## Table of bulk modulus and elastic constant C11 for crystals of two elements

Calculations with PBE in SIESTA give the bulk modulus and elastic constant C11 of the 17 crystals of two elements shown in the table.

```
crystal    structure  bulk modulus (GPa)  C11 (GPa)
MoN          WC type                 355     613.31
HfC        rock salt                 241     510.38
HfOs       CsCl type                 228     411.63
TaW        CsCl type                 256     374.34
ZrP        rock salt                 140     346.23
ZrO2        P4_2/nmc                 168     338.63
TaNb       CsCl type                 188     264.58
LaPt2    cubic Laves                 154     221.17
ScSb       rock salt                  67     152.56
LuBi       rock salt                  58     138.12
ScBi       rock salt                  59     133.56
PbSe       rock salt                  47     113.61
CuSn2       fluorite                  66     108.11
MgAl            R-3m                  52      82.29
La3In     Cu3Au type                  40      57.49
ZnTe     zinc blende                  39      54.47
CsAu       CsCl type                  12      19.69
```

The bulk modulus and the elastic constant C11 tend to rise together: where the bulk modulus is higher, the elastic constant C11 is usually higher too. Compare TaNb and ZrP: the bulk modulus is 188 GPa for TaNb and 140 GPa for ZrP, so TaNb has the higher bulk modulus. Its elastic constant C11, however, is lower: 264.58 GPa against 346.23 GPa. The highest elastic constant C11 in the table belongs to MoN, with 613.31 GPa. The lowest belongs to CsAu, with 19.69 GPa.